### Results for films that contain nickel: density of states near the Fermi level and work function

This table lists the density of states near the Fermi level and work function of 15 films that contain nickel, calculated with LDA in SIESTA. Before these calculations, all structures had been relaxed with PBEsol.

```
crystal            crystal structure                     film  DOS within 0.2 eV of the Fermi level (states/eV per atom)  work function (eV)
Co5Ni(001)                      P2/m                    6.0 Å                                                       1.45                5.20
MnNi3(111)                Cu3Au type                    8.1 Å                                                       1.43                4.92
Al2NiRu(110)                  P4/mmm                    4.2 Å                                                       0.85                4.87
Al4Ni3Pt(110)                 P4/mmm                    4.1 Å                                                       0.66                4.87
BaNi2AsP(100)                   I4mm                    5.9 Å                                                       0.64                3.25
NiTeSe(11-20)                   P3m1                    9.2 Å                                                       0.53                5.00
Mg2ZnNiSn2(11-20)                R3m                    8.7 Å                                                       0.50                3.96
Co2NiSi6(10-10)                P-3m1                    6.5 Å                                                       0.50                4.93
CoNiSi2(100)                  Pmn2_1                    7.8 Å                                                       0.48                4.69
NiPtSiGe(100)                 Pmn2_1                    7.1 Å                                                       0.44                4.85
NiPdSiGe(100)                 Pmn2_1                    5.2 Å                                                       0.42                4.63
In2NiCu2Au(11-20)               P3m1                    8.8 Å                                                       0.41                4.56
CoNiIrSi6(11-20)                P3m1                    7.7 Å                                                       0.36                4.97
CoNiMoB4(001)                      –  12 Å, Ni at the surface                                                       0.27                5.12
CoNiSi4(101)                  P4/mmm                    9.2 Å                                                       0.22                5.13
```

- The largest work function in the table belongs to Co5Ni(001), at 5.20 eV, and the smallest work function belongs to BaNi2AsP(100), at 3.25 eV.
- Sorting by work function doesn't bring the density of states near the Fermi level into any clear order here.
- MnNi3(111) and Co2NiSi6(10-10) nearly match in work function (4.92 eV and 4.93 eV), while their values of density of states near the Fermi level, 1.43 states/eV per atom and 0.50 states/eV per atom, are clearly apart.